### Calculated outward shift of the neighbours and maximum atomic spin moment of point defects in crystals that contain caesium

Calculations with GPAW 26.7.0 at the PBEsol level yielded the outward shift of the neighbours and maximum atomic spin moment reported below for 12 point defects in crystals that contain caesium.

| crystal | crystal structure | defect | mean outward shift of neighbours (Å) | max. spin moment of an atom (μB) |
|---|---|---|---|---|
| CsKMnH6 | F-43m | K vacancy, cell of 35 atoms | 0.41 | 2.58 |
| Cs2PtF6 | Fm-3m | Pt vacancy, cell of 35 atoms | -0.06 | 0.65 |
| CsK3IBr3 | Pm-3m | Cs vacancy, cell of 31 atoms | -0.01 | 0.08 |
| Cs2SiAsP | Ima2 | P-on-Si antisite, cell of 30 atoms | 0.02 | 0.08 |
| CsF | rock salt | Cs vacancy, cell of 31 atoms | 0.18 | 0.05 |
| Cs2HF | R-3m | Cs vacancy, cell of 27 atoms | 0.30 | 0.05 |
| CsCaH3 | cubic perovskite | H vacancy, cell of 39 atoms | 0.03 | 0.03 |
| CsRbSnI6 | F-43m | Rb vacancy, cell of 35 atoms | 0.08 | 0.02 |
| CsRbPdCl6 | F-43m | Rb vacancy, cell of 35 atoms | 0.07 | 0.02 |
| CsRb3H4 | Pm-3m | H vacancy (next to 2 Cs and 4 Rb), cell of 31 atoms | 0.11 | 0.01 |
| Cs3I2Br | Cmmm | Br vacancy, cell of 23 atoms | 0.06 | 0.01 |
| Cs2IBr | I4/mmm | Br vacancy, −0.8% biaxial strain in the (001) plane, cell of 31 atoms | 0.04 | 0.00 |

Of all entries, the K vacancy in CsKMnH6 shows the largest maximum atomic spin moment, 2.58 μB, and the Br vacancy in Cs2IBr the smallest, 0.00 μB. No systematic connection between the maximum atomic spin moment and the outward shift of the neighbours is apparent in these data.